Density of states near the Fermi level, maximum atomic spin moment and degree of spin polarisation near the Fermi level in crystals that contain nitrogen

This table covers 8 crystals that contain nitrogen. Its columns give the density of states near the Fermi level, maximum atomic spin moment and degree of spin polarisation near the Fermi level. The numbers come from PBE calculations run in SIESTA.

```
crystal,structure,DOS within 0.2 eV of the Fermi level (states/eV per atom),max. spin moment of an atom (μB),degree of spin polarisation (%)
ZrTi2TaVN5,Imm2,0.516,1.143,18
Fe2N,P-31m,0.982,1.595,49
Fe3N,P6_322,0.729,2.131,50
Ti2CrN3,Immm,0.371,2.172,15
Nb3CrN4,R-3m,0.480,2.345,3
TaCrN2,P4/mmm,0.461,2.716,18
Zr2HfCrN4,P4mm,0.333,2.827,16
Cs2Mn3SeN2,P6/mmm,0.472,4.333,48
```

Which crystal has the highest density of states near the Fermi level? The answer is Fe2N, with 0.982 states/eV per atom. The lowest density of states near the Fermi level is found for Zr2HfCrN4, with 0.333 states/eV per atom. The density of states near the Fermi level and the maximum atomic spin moment tend to move in opposite directions. Where the density of states near the Fermi level is higher, the maximum atomic spin moment is usually smaller. A few crystals may not follow this. Take Cs2Mn3SeN2 and Ti2CrN3 as a counterexample. Their density of states near the Fermi level values are 0.472 states/eV per atom and 0.371 states/eV per atom. Their maximum atomic spin moment values are 4.333 μB and 2.172 μB. So Cs2Mn3SeN2 has the higher density of states near the Fermi level, but its maximum atomic spin moment is larger.